**Crystals that contain yttrium: effective electron mass and band gap from calculation**

The table below lists the effective electron mass and band gap of 13 crystals that contain yttrium, all calculated with PBEsol in Quantum ESPRESSO 7.5.

| crystal | electron mass (mₑ) | band gap (eV) |
|---|---|---|
| YScAl2N4 (Cmmm) | 0.22 | 0.682 |
| RbYMg4As4 (P2/m) | 0.33 | 0.705 |
| Y4MgZnS8 (F-43m) | 0.30 | 1.040 |
| YScIn2N4 (I-4m2) | 0.20 | 1.189 |
| Y2Tl2TeS3 (Cm) | 1.06 | 1.341 |
| YAl2InN4 (P2/m) | 0.31 | 1.386 |
| LaYSe3 (P3m1) | 0.51 | 1.503 |
| YGa4BN6 (P3m1) | 0.22 | 1.585 |
| RbYS2 (R-3m) | 0.53 | 2.154 |
| YCuO2 (R-3m) | 0.63 | 2.606 |
| LaYMgO4 (I4mm) | 0.53 | 2.710 |
| LaYH6O6 (P-6) | 0.55 | 3.696 |
| Cs2NaYBr6 (Fm-3m) | 1.21 | 4.176 |

There is a general tendency for the band gap to be larger where the effective electron mass is larger. An exception is RbYMg4As4: its effective electron mass (0.33 mₑ) is larger than that of YGa4BN6 (0.22 mₑ), yet its band gap, 0.705 eV, is smaller than that of YGa4BN6 (1.585 eV). A further counterexample is given by Y2Tl2TeS3 relative to RbYS2. Here the larger effective electron mass belongs to Y2Tl2TeS3 (1.06 mₑ vs. 0.53 mₑ), and yet Y2Tl2TeS3 has a smaller band gap, 1.341 eV as opposed to 2.154 eV. Splitting the table into the 3 crystals that contain oxygen and the rest gives mean values of band gap of 3.004 eV and 1.576 eV, respectively.

Some of these crystals exist only on paper, and calculations of this kind cannot show whether all of them can be made.